Table of density of states near the Fermi level and mean nearest-neighbour distance for films with (100) faces

We list 12 films with (100) faces in the table below. Each row shows the density of states near the Fermi level and mean nearest-neighbour distance of one crystal. These values were computed with LDA in CP2K.

| crystal | crystal structure | film | DOS within 0.2 eV of the Fermi level (states/eV per atom) | mean nearest-neighbour distance (Å) |
|---|---|---|---|---|
| Si4C(100) | I-4m2 | 7.0 Å | 0.171 | 2.034 |
| Ag3Sn(100) | Pmmn | 4.8 Å | 0.452 | 2.888 |
| ZrGe(100) | Pnma | 14.2 Å | 0.514 | 2.635 |
| CoNiSi4(100) | P4/nmm | 3.8 Å | 0.518 | 2.261 |
| CuSe2(100) | Pnnm | 7.5 Å | 0.580 | 2.361 |
| Ni3Si2Ge(100) | – | 8 Å, Ge at the surface | 0.587 | 2.270 |
| VO2(100) | P4_2/mnm | 11.3 Å | 0.632 | 1.825 |
| ZrAl3(100) | I4/mmm | 5.9 Å | 0.658 | 2.729 |
| TiAl2Cu(100) | Pmn2_1 | 8.2 Å | 0.707 | 2.547 |
| ZrTiSi2(100) | Pmn2_1 | 3.7 Å | 0.733 | 2.486 |
| MnP(100) | – | 8 Å, P at the surface | 0.766 | 2.246 |
| ZrTiN(100) | Pmn2_1 | 4.8 Å | 1.003 | 1.998 |

In this table, the density of states near the Fermi level and the mean nearest-neighbour distance show no clear relation. The mean nearest-neighbour distance ranges from 1.825 Å for VO2(100) to 2.888 Å for Ag3Sn(100).